Here we collect 13 crystals that contain nitrogen. For each one the table gives the density and Poisson's ratio, calculated with PET-OMAD-S using UPET 0.3.1.

| crystal | structure | density (g/cm³) | Poisson's ratio |
|---|---|---|---|
| TaMoN | R3m | 12.998 | 0.345 |
| Ta3Nb3PN5 | C2 | 11.065 | 0.250 |
| Ta2Nb2VN5 | C2/m | 10.943 | 0.329 |
| Ta3Nb3P4N2 | C2 | 9.632 | 0.285 |
| TiRuMo2CN | Pmm2 | 8.676 | 0.292 |
| TaV5N6 | P-62m | 8.270 | 0.246 |
| Zr2Ti4NbN7 | R-3m | 6.593 | 0.265 |
| AlGa2In2N5 | C222 | 6.084 | 0.299 |
| Ti2VCN2 | P-3m1 | 5.629 | 0.252 |
| Y2GaN3 | Cm | 5.346 | 0.363 |
| Y3Sc2Al3N8 | Cm | 5.043 | 0.255 |
| YSc2AlN4 | Cmme | 4.758 | 0.203 |
| Al2PN | Pmn2_1 | 2.820 | 0.300 |

Sorting by Poisson's ratio does not bring any clear order into density for this set. Compare Ta3Nb3PN5 and Ti2VCN2. Their Poisson's ratio is close (0.250 versus 0.252), while their density is not (11.065 g/cm³ versus 5.629 g/cm³).